# Calculated density, volume per atom and band gap of crystals of space group Imm2 that contain tellurium

Below are 9 crystals of space group Imm2 that contain tellurium with their density, volume per atom and band gap. We computed them with LDA, using VASP. Unlike the other columns, the mean atomic mass follows directly from the formula.

| crystal | density (g/cm³) | mean atomic mass (u) | volume per atom (Å³) | band gap (eV) |
|---|---|---|---|---|
| Zn3TeSeS | 5.4 | 72.5 | 22.4 | 1.07 |
| Zn3Be2Te4Se | 5.6 | 80.4 | 23.8 | 1.55 |
| Cd3TeSeS | 5.7 | 96.0 | 28.0 | 0.39 |
| ZnCd2Te2S | 5.8 | 96.2 | 27.8 | 0.51 |
| GeSb2Te2Se2 | 6.2 | 104.2 | 27.9 | 0.00 |
| GeBi2Te2Se2 | 7.3 | 129.1 | 29.4 | 0.00 |
| Hg3TeSeS | 8.1 | 140.1 | 28.7 | 0.00 |
| Pb4TeSe3 | 7.0 | 149.2 | 35.1 | 0.72 |
| ZnHg4Te5 | 7.8 | 150.6 | 32.2 | 0.00 |

- In most cases, the crystal with the larger band gap has the lower density.
- Pb4TeSe3 and Cd3TeSeS break the trend. With 0.72 eV, the band gap of Pb4TeSe3 is larger than the 0.39 eV of Cd3TeSeS. The density of Pb4TeSe3 is higher, though: 7.0 g/cm³ against 5.7 g/cm³.
- For the 4 crystals that contain zinc, the band gap averages 0.78 eV. The remaining crystals average 0.22 eV.

Band gaps calculated with LDA tend to be smaller than measured ones. LDA usually gives volumes slightly smaller than measured, so densities come out slightly too high.